Listed here are mean nearest-neighbour distance and band gap for 18 crystals of 5 elements. The values were obtained from calculations with LAK in VASP. Values of mean atomic mass are taken from the formula and were not calculated.

| crystal | structure | mean nearest-neighbour distance (Å) | mean atomic mass (u) | band gap (eV) |
|---|---|---|---|---|
| BaSrZrHfO6 | F-43m | 2.2588 | 59 | 4.1 |
| SnPbSb2Cl2O4 | Amm2 | 2.3960 | 70 | 2.5 |
| LaInAg2Se2O2 | P4mm | 2.5526 | 82 | 0.0 |
| BaSrScNbO6 | R3 | 2.1745 | 46 | 3.4 |
| TaNb2VC2N2 | Pm | 2.2059 | 59 | 0.0 |
| BaSrZrTiO6 | F-43m | 2.1827 | 46 | 2.9 |
| Ga2In2SbAs2P | Pm | 2.5570 | 84 | 0.0 |
| Ga3B2SbAs3N3 | P31m | 1.9278 | 52 | 0.0 |
| Mg3ZnSi2Ge2O12 | P1 | 1.7564 | 27 | 3.9 |
| Y3Sc3FeSbP | Pm | 2.8389 | 68 | 0.0 |
| BaSrAgSbO6 | I-4 | 2.1490 | 55 | 1.0 |
| BaSrScSbO6 | R3 | 2.1631 | 49 | 4.5 |
| BaSrScBiO6 | R3 | 2.2251 | 57 | 2.3 |
| YAl2Ga2InN6 | C2 | 1.9934 | 40 | 2.1 |
| AlGaIn2AsP3 | Amm2 | 2.4626 | 62 | 1.4 |
| Na2AsPH8O10 | Pm | 1.2720 | 15 | 4.9 |
| BaSrZrHfO6 | Pmmm | 2.2583 | 59 | 4.0 |
| Ti4NbRuC3N3 | Pm | 2.1264 | 39 | 0.0 |

The mean nearest-neighbour distance is largest for Y3Sc3FeSbP and smallest for Na2AsPH8O10, with values of 2.8389 Å and 1.2720 Å respectively. Crystals with a higher mean atomic mass mostly have a larger mean nearest-neighbour distance as well. One exception is given by BaSrAgSbO6 and BaSrZrTiO6, with values of mean atomic mass of 55 u and 46 u and values of mean nearest-neighbour distance of 2.1490 Å and 2.1827 Å. Here the crystal with the higher mean atomic mass, BaSrAgSbO6, has the smaller mean nearest-neighbour distance.